### Crystals of space group R3m: band gap and volume per atom

The table lists band gap and volume per atom for 13 crystals of space group R3m, calculated with r2SCAN in the unnamed code. Mean atomic masses are fixed by the formulas and need no calculation.

| crystal | band gap (eV) | volume per atom (Å³) | mean atomic mass (u) |
|---|---|---|---|
| TiAl3 | 0.0 | 15.5 | 32.20 |
| Al | 0.0 | 16.0 | 26.98 |
| Si3Sn | 0.4 | 23.5 | 50.74 |
| GeTe | 0.6 | 28.0 | 100.11 |
| PbS | 0.7 | 26.7 | 119.63 |
| InSe | 0.8 | 29.8 | 96.90 |
| PbTe | 1.1 | 34.9 | 167.40 |
| InGaZnO4 | 1.8 | 11.6 | 44.85 |
| SiC3 | 1.9 | 8.1 | 16.03 |
| Zn2SeS | 2.0 | 21.1 | 60.45 |
| MgZnO2 | 2.2 | 11.8 | 30.42 |
| CsH | 3.2 | 27.8 | 66.96 |
| BH12C3N | 6.8 | 8.2 | 4.29 |

A higher mean atomic mass tends to go with a larger volume per atom. Compare InGaZnO4 with Al. With 44.85 u, InGaZnO4 has the higher mean atomic mass (against 26.98 u), yet its volume per atom of 11.6 Å³ is smaller than the 16.0 Å³ of Al. The volume per atom is largest for PbTe, at 34.9 Å³, and smallest for SiC3, at 8.1 Å³.